The following table gives the calculated minimum optical phonon frequency, elastic constant C11 and estimated Vickers hardness for each of 11 crystals that contain tin. All values were obtained with PET-OMAD-S in UPET.

| crystal | structure | min. optical phonon at Γ (cm⁻¹) | C11 (GPa) | estimated Vickers hardness (GPa) |
|---|---|---|---|---|
| Ge9Sn4C3 | P3m1 | 26.6 | 118 | 5 |
| Si3GeSn2 | P3m1 | 39.9 | 92 | 4 |
| Si8GeSn | R3m | 43.9 | 140 | 6 |
| Si2Sn | P3m1 | 45.1 | 114 | 5 |
| Si7Sn | P3m1 | 47.2 | 137 | 6 |
| Si14GeSn | P-42m | 75.7 | 126 | 7 |
| Sn3N4 | I-43d | 78.2 | 119 | 6 |
| Si4SnC5 | R3m | 98.1 | 398 | 21 |
| Si3SnC4 | R3m | 112.3 | 384 | 21 |
| Ge2SnN4 | R3m | 124.1 | 409 | 20 |
| Si5SnN8 | I-4 | 133.6 | 323 | 16 |

Of the crystals in the table, Ge2SnN4 has the highest elastic constant C11, at 409 GPa, and Si3GeSn2 the lowest, at 92 GPa. A general tendency may be observed here: the higher the elastic constant C11, the higher, as a rule, the estimated Vickers hardness. Consider, as a counterexample, Si8GeSn and Si14GeSn. The elastic constant C11 is 140 GPa for Si8GeSn and 126 GPa for Si14GeSn, whereas the estimated Vickers hardness is 6 GPa and 7 GPa, so the estimated Vickers hardness of Si8GeSn is lower despite its higher elastic constant C11.